# Ionisation energy, electron affinity and minimum direct gap of films that contain aluminium

The table contains 15 films that contain aluminium. For each crystal it shows the ionisation energy, electron affinity and minimum direct gap, calculated with PBE in Quantum ESPRESSO. Before these calculations, the structures had been relaxed with PBEsol, which is a different method.

```
crystal          crystal structure                     film  ionisation energy (eV)  electron affinity (eV)  minimum direct gap (eV)
AlGaPN(11-20)                    –    8 Å, N at the surface                     4.9                    4.71                     0.19
AlIn2N3(010)                  Imm2                   20.3 Å                     5.1                    4.52                     0.64
Al7Sb2As5(110)                   –  14 Å, Sb at the surface                     4.7                    4.42                     0.97
Al3Sb2P(110)                     –   13 Å, P at the surface                     4.9                    4.36                     0.56
AlGa2P3(100)                 I-4m2                    7.7 Å                     5.5                    4.23                     1.81
Al3P2N(110)                      –   12 Å, N at the surface                     4.8                    4.21                     0.59
AlGaAsP(11-20)                   –   8 Å, As at the surface                     5.2                    4.15                     1.56
ScAlIn2N4(110)                   –   9 Å, Al at the surface                     4.3                    4.05                     0.89
GaAlSb2(11-20)                 R3m                   13.0 Å                     4.6                    4.05                     0.85
AlInAsP(11-20)                 R3m                    8.1 Å                     5.3                    4.00                     1.58
AlAs(11-20)               wurtzite                   16.0 Å                     5.3                    3.81                     1.65
Al2BN3(10-10)                    –    8 Å, B at the surface                     6.5                    3.13                     3.32
Al8In2O15(0001)                  –  11 Å, In at the surface                     4.5                    2.44                     2.06
LiAlO2(001)               P4_12_12                   14.1 Å                     6.3                    2.36                     3.94
ScAl2N3(10-10)                   –   8 Å, Sc at the surface                     3.6                    1.97                     1.75
```

When the crystals are compared by minimum direct gap, those with a larger minimum direct gap mostly have a smaller electron affinity. AlGa2P3(100) and ScAlIn2N4(110) do not follow this tendency. AlGa2P3(100) has the larger minimum direct gap (1.81 eV against 0.89 eV), but its electron affinity is larger (4.23 eV against 4.05 eV).

A further exception is Al7Sb2As5(110) compared with Al3P2N(110). The minimum direct gap of Al7Sb2As5(110) is larger (0.97 eV versus 0.59 eV), while its electron affinity is larger (4.42 eV versus 4.21 eV). Among these crystals, the minimum direct gap ranges from 0.19 eV for AlGaPN(11-20) to 3.94 eV for LiAlO2(001).